# Calculated band gap, electron affinity and ionisation energy of single layers

The table below lists the band gap, electron affinity and ionisation energy of 16 single layers. All values were calculated with PW91 in SIESTA 5.4.2.

| crystal | band gap (eV) | electron affinity (eV) | ionisation energy (eV) |
|---|---|---|---|
| PtTe2 | 0.693 | 3.98 | 4.668 |
| GeSb2Te4 | 0.812 | 4.25 | 5.062 |
| CrMoGe2Te6 | 0.337 | 4.80 | 5.132 |
| GeO | 2.474 | 3.02 | 5.495 |
| ZrPtSe4 | 0.817 | 4.74 | 5.560 |
| InS | 2.024 | 3.75 | 5.778 |
| PI3 | 2.037 | 3.78 | 5.817 |
| GaHO2 | 2.841 | 3.04 | 5.878 |
| WMoS4 | 1.672 | 4.26 | 5.936 |
| Hf2TiS6 | 0.613 | 5.51 | 6.120 |
| ZrHfPtS6 | 1.313 | 4.97 | 6.283 |
| CrBr3 | 1.514 | 4.88 | 6.390 |
| ZrTiSnS6 | 0.438 | 5.99 | 6.424 |
| CrCl3 | 1.765 | 5.06 | 6.830 |
| Al2Cl5F | 5.301 | 2.26 | 7.564 |
| AlCl3 | 5.349 | 2.40 | 7.747 |

As a general tendency, the band gap is smaller where the electron affinity is larger. Here is one case that does not fit: the electron affinity is 5.06 eV for CrCl3 and 3.98 eV for PtTe2, while the band gap is 1.765 eV for CrCl3 and 0.693 eV for PtTe2, so CrCl3 has the larger band gap of the two. Of all the crystals in the table, AlCl3 has the largest band gap, 5.349 eV, and CrMoGe2Te6 has the smallest, 0.337 eV.